### The work function and density of states near the Fermi level of films that contain lithium from calculations

In this section we compare 7 films that contain lithium. With RPBE in VASP 6.6.1, we calculate their work function and density of states near the Fermi level, which the table lists. Before these calculations, we relax the crystal structures with PBEsol.

\begin{tabular}{lrrrr}
\hline
crystal & crystal structure & film & work function (eV) & DOS within 0.2 eV of the Fermi level (states/eV per atom) \\
\hline
Li3As(111) & Cu3Au type & 9.1 Å & 3.63 & 0.400 \\
LiMgGa4Ir2(110) & – & 8 Å, Mg at the surface & 3.73 & 0.462 \\
LiGa4AgIr2(110) & – & 8 Å, Ag at the surface & 4.40 & 0.438 \\
LiIr(11-20) & WC type & 6.6 Å & 3.44 & 0.966 \\
LiGa4CdIr2(110) & – & 8 Å, Cd at the surface & 3.98 & 0.424 \\
LiGa2Ir(110) & – & 8 Å, Li at the surface & 3.90 & 0.399 \\
Li2Sn5(100) & P4/mbm & 15.3 Å & 3.60 & 0.414 \\
\hline
\end{tabular}

The density of states near the Fermi level ranges from 0.399 states/eV per atom for LiGa2Ir(110) up to 0.966 states/eV per atom for LiIr(11-20). We find no clear connection between the work function and the density of states near the Fermi level of these crystals.